# Computed minimum direct gap and energy above the bulk for a set of sheets that contain nitrogen

This table gives minimum direct gap and energy above the bulk for 6 sheets that contain nitrogen. The values are not measured. They were calculated with r2SCAN+D3(BJ), using GPAW 26.7.0.

| crystal | form | minimum direct gap (eV) | energy above the bulk (J/m²) |
|---|---|---|---|
| B2AsN | single layer | 1.5 | 0.08 |
| ZrBrN | single layer | 2.3 | 0.24 |
| ZrHf2TiBr4N4 | single layer | 1.8 | 0.25 |
| ZrIN | single layer | 1.8 | 0.25 |
| B4PN3 | 5 layers | 3.3 | 0.31 |
| SnH4N2F2 | single layer | 4.4 | 0.51 |

The highest energy above the bulk in the table belongs to SnH4N2F2 (0.51 J/m²), and the lowest to B2AsN (0.08 J/m²). As a rule of thumb for this table, the larger the minimum direct gap, the higher the energy above the bulk. Not every pair of crystals follows it. Compare ZrBrN and ZrHf2TiBr4N4. ZrBrN has the larger minimum direct gap, 2.3 eV against 1.8 eV. Its energy above the bulk, however, is lower: 0.24 J/m² against 0.25 J/m².